# Crystals that contain oxygen: minimum direct gaps

The table lists minimum direct gaps for 8 crystals that contain oxygen, calculated with HSE06@PBE in GPAW. Structural relaxation was carried out in advance with PBEsol, and the values were calculated for those structures. The mean atomic mass in the table comes from the formula of each crystal rather than from the calculations. The calculations describe the crystals as given, but they cannot show whether each one can be made, and some have so far existed only on paper.

| crystal | mean atomic mass (u) | minimum direct gap (eV) |
|---|---|---|
| MgSO4 (Cmcm) | 20 | 7.761 |
| MgAl2O4 (Cmcm) | 20 | 7.098 |
| CaWO4 (I4_1/a) | 48 | 5.861 |
| BeCd3O4 (P3m1) | 51 | 1.440 |
| Cs2MgS2O6 (R-3m) | 41 | 6.320 |
| NaIBr2O2 (Cmcm) | 57 | 3.010 |
| GeO2 (I4_1/amd) | 35 | 4.778 |
| Cs2TaNbO6 (Pmm2) | 64 | 4.365 |

Of all the entries, MgSO4 reaches the largest minimum direct gap and BeCd3O4 the smallest, with 7.761 eV and 1.440 eV respectively. There is a general tendency for a larger minimum direct gap to go with a lower mean atomic mass. The comparison of Cs2TaNbO6 with BeCd3O4 runs against the tendency: the minimum direct gap of Cs2TaNbO6 is larger (4.365 eV against 1.440 eV), whereas its mean atomic mass is higher (64 u against 51 u). Separating the table into crystals that contain magnesium and those that do not gives mean minimum direct gaps of 7.060 eV for the 3 in the first group and 3.891 eV for the rest.